Using VASP and r2SCAN, I worked out the minimum direct gaps of 13 crystals with the half-Heusler structure. The results are gathered in the table. The structures themselves come from an earlier relaxation with PBEsol. Unlike the other values, the mean atomic mass comes straight from the chemical formula.

```
crystal  mean atomic mass (u)  minimum direct gap (eV)
CaHF                     20.0                     5.59
CsKS                     68.0                     3.03
HfPtSi                  133.9                     2.51
ZrPtGe                  119.6                     2.18
TiPtSi                   90.3                     2.10
HfPtGe                  148.7                     1.66
ScAuSn                  120.2                     1.55
TiNiSi                   44.9                     1.53
HfNiSi                   88.4                     1.41
YNiSb                    89.8                     1.39
ScNiSb                   75.1                     1.35
LiZnAs                   49.1                     1.29
VFeSb                    76.2                     1.26
```

- The minimum direct gaps range from 1.26 eV for VFeSb up to 5.59 eV for CaHF.
- I looked for a link between the minimum direct gap and the mean atomic mass in these crystals and did not find a clear one.
- I find ScAuSn and TiNiSi close in minimum direct gap (1.55 eV and 1.53 eV) but well apart in mean atomic mass (120.2 u and 44.9 u).